Calculations with PBEsol in VASP 6.6.1 gave the work function, density of states near the Fermi level and mean nearest-neighbour distance shown here. The table contains 15 films with (001) faces.

```
crystal          crystal structure                     film  work function (eV)  DOS within 0.2 eV of the Fermi level (states/eV per atom)  mean nearest-neighbour distance (Å)
CoWMo(001)                       –  13 Å, Co at the surface                4.35                                                       1.20                                 2.51
W2Mo(001)                   I4/mmm                   18.9 Å                4.20                                                       0.79                                 2.69
Cu(001)                        fcc                    5.3 Å                4.75                                                       0.32                                 2.49
TiAl2Ru2(001)                    –  14 Å, Ti at the surface                3.70                                                       0.60                                 2.54
WMo2(001)                        –  13 Å, Mo at the surface                4.66                                                       0.77                                 2.67
Hf2NbN3(001)                  Cmcm                    6.7 Å                2.46                                                       0.43                                 2.15
AlAuHg(001)                      –   9 Å, Hg at the surface                4.62                                                       0.38                                 2.80
NiCu6(001)                    C2/m                   15.0 Å                4.62                                                       0.42                                 2.47
ZrNi4As2(001)             P4_2/mnm                    9.3 Å                4.57                                                       0.82                                 2.37
Co4Ni(001)                    Immm                    6.1 Å                4.59                                                       1.13                                 2.36
Hf2Ag(001)                  I4/mmm                    5.9 Å                3.92                                                       2.06                                 2.92
Hf3Ta2Si10(001)                  –   9 Å, Ta at the surface                4.49                                                       0.35                                 2.51
Al2Ni(001)                    Immm                   12.0 Å                4.17                                                       0.49                                 2.54
YSb(001)                 rock salt                   18.3 Å                4.25                                                       0.13                                 3.03
Pd4S(001)                  P-42_1c                    5.5 Å                5.16                                                       0.81                                 2.26
```

YSb(001) has the largest mean nearest-neighbour distance, with 3.03 Å. Hf2NbN3(001) has the smallest, with 2.15 Å. These data show no clear dependence of the work function on the mean nearest-neighbour distance.